# The distance to the site's neighbours and change in volume per atom of point defects in crystals that contain selenium

For 15 point defects in crystals that contain selenium, the table gives the distance to the site's neighbours and change in volume per atom. These are calculated values, obtained with PET-OMat-S+D3(BJ) in UPET.

| crystal | crystal structure | defect | mean distance to neighbours (Å) | change in volume (%) |
|---|---|---|---|---|
| La2SeO2 | P-3m1 | Sb-doped, cell of 30 atoms | 3.20 | 1.659 |
| W4Se7S | Pm | 14.3% Bi | 2.88 | 3.873 |
| W4TeSe4S3 | P3m1 | Bi-doped, cell of 36 atoms | 2.86 | 1.226 |
| W2Mo2Se3S5 | P3m1 | 16.7% I | 2.80 | 1.328 |
| Zr2Sn2SeS7 | P3m1 | 3.57% Br | 2.80 | 0.319 |
| Se | P3_121 | Bi-doped, +3% biaxial strain in the (0001) plane, cell of 27 atoms | 2.77 | 0.784 |
| Cd4Te3Se | P3m1 | 8.33% Sb | 2.73 | -0.117 |
| HfSe2 | CdI2 type | 25% Ga | 2.64 | -1.671 |
| WSe2 | P6_3/mmc | Ge-doped, cell of 54 atoms | 2.58 | 0.804 |
| Mo4Se5S3 | Pm | 20% As | 2.57 | -1.518 |
| SnSeS | P2_1/m | 12.5% Al | 2.53 | -2.597 |
| Al2SeS | P-6m2 | Cl-doped, cell of 72 atoms | 2.51 | 0.278 |
| MoSe2 | P6_3/mmc | Fe-doped, −3% biaxial strain in the (0001) plane, cell of 24 atoms | 2.44 | -0.594 |
| Zn5CdTeSe5 | Cm | 20% Cu | 2.41 | -2.387 |
| ZnCdSeS | Pmm2 | P-doped, cell of 32 atoms | 2.38 | 0.311 |

If you sort the crystals by distance to the site's neighbours, the change in volume per atom mostly increases along with it, though a few crystals break the pattern. The trend does not hold for HfSe2 with 25% Ga and P-doped ZnCdSeS. With 2.64 Å against 2.38 Å, HfSe2 with 25% Ga has the larger distance to the site's neighbours, and still its change in volume per atom, at -1.671 %, is smaller than that of P-doped ZnCdSeS, at 0.311 %. The distance to the site's neighbours of Zn5CdTeSe5 with 20% Cu (2.41 Å) is close to that of P-doped ZnCdSeS (2.38 Å), yet their change in volume per atom differs clearly, at -2.387 % and 0.311 %.